The table below lists the outward shift of the neighbours and maximum shift of a host atom of 10 point defects in crystals that contain rhenium, as calculated with PBE in VASP.

\begin{tabular}{lrrrr}
\hline
crystal & crystal structure & defect & mean outward shift of neighbours (Å) & max. shift of a host atom (Å) \\
\hline
Re3MoTe4S4 & R3m & S vacancy (next to 1 Mo and 2 Re), cell of 23 atoms & -0.042 & 0.087 \\
ReTeS & F-43m & S vacancy, cell of 23 atoms & -0.025 & 0.059 \\
ReMo & R-3m & Re-on-Mo antisite, cell of 32 atoms & -0.023 & 0.025 \\
NbReWS6 & – & S vacancy (next to 2 Nb and 1 W), sheet, cell of 26 atoms & -0.020 & 0.081 \\
Re & P6\_3/mmc & Re vacancy (site 1 of 2), cell of 35 atoms & -0.018 & 0.044 \\
Ba2MgReO6 & Fm-3m & Ba vacancy, cell of 29 atoms & 0.038 & 0.105 \\
Na5ReO6 & C2/m & Na vacancy (site 1 of 3), cell of 35 atoms & 0.069 & 0.339 \\
Re2MoO9 & Cmmm & O vacancy (site 4 of 4), cell of 23 atoms & 0.104 & 0.104 \\
TaVRe2O8 & Cmmm & Re vacancy, cell of 23 atoms & 0.154 & 0.274 \\
Li2IrReO6 & R-3 & Re vacancy, cell of 39 atoms & 0.184 & 0.846 \\
\hline
\end{tabular}

The outward shift of the neighbours ranges from -0.042 Å for the S vacancy in Re3MoTe4S4 to 0.184 Å for the Re vacancy in Li2IrReO6. For most entries, a larger outward shift of the neighbours is accompanied by a larger maximum shift of a host atom. The Re vacancy in Re and the S vacancy in Re3MoTe4S4 run against this tendency. Although the Re vacancy in Re has the larger outward shift of the neighbours (-0.018 Å, compared with -0.042 Å for the S vacancy in Re3MoTe4S4), its maximum shift of a host atom of 0.044 Å is smaller than the 0.087 Å of the S vacancy in Re3MoTe4S4. The 5 crystals that contain oxygen have a mean outward shift of the neighbours of 0.110 Å, the others one of -0.026 Å.